### Maximum shift of a host atom and defect formation energy in point defects in crystals that contain iridium, calculated values

Calculated data: maximum shift of a host atom and defect formation energy of 10 point defects in crystals that contain iridium. Method: PBE. Program: VASP.

```json
[
  {"crystal": "Rh3IrO8", "crystal structure": "C2/m", "defect": "O vacancy (site 3 of 3), cell of 23 atoms", "max. shift of a host atom (Å)": 0.05, "defect formation energy (eV)": 2.613},
  {"crystal": "Ir3WO8", "crystal structure": "Immm", "defect": "O vacancy (site 3 of 3), cell of 23 atoms", "max. shift of a host atom (Å)": 0.10, "defect formation energy (eV)": 3.935},
  {"crystal": "IrRu3O8", "crystal structure": "C2/m", "defect": "O vacancy (site 3 of 3), cell of 23 atoms", "max. shift of a host atom (Å)": 0.12, "defect formation energy (eV)": 3.588},
  {"crystal": "Li2IrReO6", "crystal structure": "R-3", "defect": "Li vacancy, cell of 39 atoms", "max. shift of a host atom (Å)": 0.13, "defect formation energy (eV)": 3.174},
  {"crystal": "LaIn5Ir", "crystal structure": "P4/mmm", "defect": "Ir-on-In antisite (12-fold site), cell of 28 atoms", "max. shift of a host atom (Å)": 0.17, "defect formation energy (eV)": 0.915},
  {"crystal": "SrIrO3", "crystal structure": "Cmcm", "defect": "Sr vacancy, cell of 29 atoms", "max. shift of a host atom (Å)": 0.21, "defect formation energy (eV)": 5.133},
  {"crystal": "IrTe2", "crystal structure": "Pa-3", "defect": "Te-on-Ir antisite, cell of 24 atoms", "max. shift of a host atom (Å)": 0.24, "defect formation energy (eV)": 2.275},
  {"crystal": "AlIr", "crystal structure": "CsCl type", "defect": "B interstitial, cell of 33 atoms", "max. shift of a host atom (Å)": 0.35, "defect formation energy (eV)": 4.235},
  {"crystal": "Ir", "crystal structure": "hcp", "defect": "O interstitial, cell of 37 atoms", "max. shift of a host atom (Å)": 0.39, "defect formation energy (eV)": 2.977},
  {"crystal": "ZnIr2Si2", "crystal structure": "P-3m1", "defect": "Si vacancy, cell of 29 atoms", "max. shift of a host atom (Å)": 0.88, "defect formation energy (eV)": 1.905}
]
```

For maximum shift of a host atom, the top value is 0.88 Å, for the Si vacancy in ZnIr2Si2. The bottom value is 0.05 Å, for the O vacancy in Rh3IrO8. There is no clear link between maximum shift of a host atom and defect formation energy here. Crystals that contain oxygen number 5. On average their maximum shift of a host atom is 0.12 Å. For the remaining crystals it is 0.41 Å. Defects: neutral. Reference for exchanged atoms: the pure elements.